Crystals of space group P31m: volumes per atom

We use UPET with PET-OMat-S+D3(BJ) to calculate the volumes per atom of 18 crystals of space group P31m. The table shows the results. Unlike the other columns, the mean atomic mass is not a calculated result but follows from the formula.

\begin{tabular}{lrr}
\hline
crystal & mean atomic mass (u) & volume per atom (Å³) \\
\hline
AlB5N6 & 13.76 & 6.54 \\
GaIn5N6 & 60.66 & 14.96 \\
ScIn5N6 & 58.59 & 15.51 \\
Pt3Se5S & 112.46 & 19.55 \\
Zn6P3Br2Cl & 56.70 & 23.05 \\
Al6SbAs5 & 54.86 & 23.74 \\
Hf3Se5S & 106.93 & 23.89 \\
Ga3In3SbP5 & 69.19 & 24.11 \\
Al5GaIn6Se6S6 & 64.99 & 25.08 \\
Sn3Se5S & 87.01 & 25.26 \\
CdHg5S6 & 108.98 & 25.85 \\
Cd6TeS5 & 80.20 & 26.61 \\
Al3Tl3Sb2AsP3 & 92.12 & 27.08 \\
Cd6Te2SeS3 & 92.07 & 28.77 \\
Mg3Zn3Te5Se & 82.17 & 29.51 \\
Cs4Au6S5 & 124.92 & 32.18 \\
Cd3Te2Se & 111.90 & 32.62 \\
Cd6Te5Se & 115.95 & 33.64 \\
\hline
\end{tabular}

Crystals with a higher mean atomic mass tend to have a larger volume per atom as well. Pt3Se5S does not follow this trend. Its mean atomic mass is higher than that of Cd6TeS5 (112.46 u against 80.20 u), but its volume per atom is smaller (19.55 Å³ against 26.61 Å³).

Of all the crystals here, Cd6Te5Se shows the largest volume per atom, at 33.64 Å³, while AlB5N6 shows the smallest volume per atom, at 6.54 Å³. Averaged over the 3 crystals that contain nitrogen, the volume per atom is 12.34 Å³. For the remaining crystals, the mean is 26.73 Å³. The mean atomic mass is almost the same for Pt3Se5S (112.46 u) and Cd3Te2Se (111.90 u). Their volumes per atom, 19.55 Å³ and 32.62 Å³, are clearly different.